The table below lists the volume per atom, lattice parameter c and net spin moment per atom of 10 crystals of space group Pmc2_1 that contain germanium. All values were calculated with PBE+U in VASP. Computations of this nature leave open whether every one of these crystals can be produced, and a number of them remain theoretical.

```
crystal     volume per atom (Å³)   c (Å)  net moment per atom (μB)
CoNi3Ge2O8                  11.1  10.356                     0.000
MnNi3Ge2O8                  11.4  10.530                     0.000
Zn3NiGe2O8                  11.5  10.471                     0.143
Cd3FeGe2O8                  13.7  11.135                     0.286
Eu2IrRuGe2                  20.4   7.572                     2.379
Eu2RhRuGe2                  20.5   7.587                     2.384
Eu2RhIrGe2                  20.6   7.504                     2.371
Eu2Zn3Ge                    23.0   7.599                     2.391
EuGe2SnP3                   23.8  10.246                     1.018
Eu4SiGeS8                   25.1   8.749                     2.000
```

Among the crystals in the table, Cd3FeGe2O8 has the largest lattice parameter c, at 11.135 Å, and Eu2RhIrGe2 has the smallest lattice parameter c, at 7.504 Å. The table shows a tendency for the lattice parameter c to decrease as the net spin moment per atom increases, such that crystals with a larger net spin moment per atom mostly have a smaller lattice parameter c. A counterexample is provided by Eu2Zn3Ge and Eu2RhIrGe2. With a net spin moment per atom of 2.391 μB, Eu2Zn3Ge exceeds the 2.371 μB of Eu2RhIrGe2 in this respect, yet its lattice parameter c is larger: 7.599 Å, as opposed to 7.504 Å for Eu2RhIrGe2.